A data brief on crystals of space group I4/mmm that contain oxygen: density and minimum direct gap

The table below gives the density and minimum direct gap of 8 crystals of space group I4/mmm that contain oxygen, calculated with r2SCAN in the unnamed code.

```json
[
  {"crystal": "SiO2", "density (g/cm³)": 1.9, "minimum direct gap (eV)": 6.08},
  {"crystal": "Mg4Bi2O", "density (g/cm³)": 6.2, "minimum direct gap (eV)": 1.00},
  {"crystal": "Ba8Bi4H2O", "density (g/cm³)": 6.1, "minimum direct gap (eV)": 0.90},
  {"crystal": "Na2La2Ti3O10", "density (g/cm³)": 4.9, "minimum direct gap (eV)": 2.72},
  {"crystal": "Na2La2Si3O10", "density (g/cm³)": 5.2, "minimum direct gap (eV)": 4.33},
  {"crystal": "Ba3Y2O6", "density (g/cm³)": 5.5, "minimum direct gap (eV)": 3.00},
  {"crystal": "Ca4P2O", "density (g/cm³)": 2.6, "minimum direct gap (eV)": 1.85},
  {"crystal": "In2Sn3O6", "density (g/cm³)": 6.6, "minimum direct gap (eV)": 0.40}
]
```

Among these crystals, In2Sn3O6 has the highest density (6.6 g/cm³) and SiO2 the lowest (1.9 g/cm³). As a rule, the density is lower where the minimum direct gap is larger, though the trend is not strict. For Na2La2Si3O10 and Ca4P2O, the relation is reversed. The minimum direct gap of Na2La2Si3O10 is larger (4.33 eV against 1.85 eV), but its density is higher (5.2 g/cm³ against 2.6 g/cm³).